This table gives the elastic constant C11, elastic constant C12 and Debye temperature of 11 crystals of space group I4/mmm. The values are results of calculations with PET-OMat-S in UPET.

```
crystal      C11 (GPa)  C12 (GPa)  elastic Debye temperature (K)
VPt8             340.4        164                            259
TiMo2            311.5        133                            356
ThFe2Si2         271.8        129                            435
ThAl8Fe4         269.8         55                            507
NbSi2            219.0        154                            573
ZrCu2Si2         217.2        102                            456
GdFe2Ge2         184.7         57                            326
Ti2AlAg          140.8         78                            332
Ba2Ca3As2O2       95.8         41                            283
Li2PdH4           91.5          4                            362
Ca4Bi2O           87.2         24                            257
```

On the whole, the elastic constant C11 is higher where the elastic constant C12 is higher. This is a tendency, not a law. Compare NbSi2 and ThFe2Si2. The elastic constant C12 of NbSi2 is higher, at 154 GPa against 129 GPa. Yet its elastic constant C11 is lower: 219.0 GPa against 271.8 GPa. ZrCu2Si2 is a further exception. Its elastic constant C12 is higher than that of ThAl8Fe4, 102 GPa against 55 GPa. Yet its elastic constant C11 is lower, 217.2 GPa against 269.8 GPa. The elastic constant C11 reaches its maximum for VPt8 and its minimum for Ca4Bi2O. The two values are 340.4 GPa and 87.2 GPa.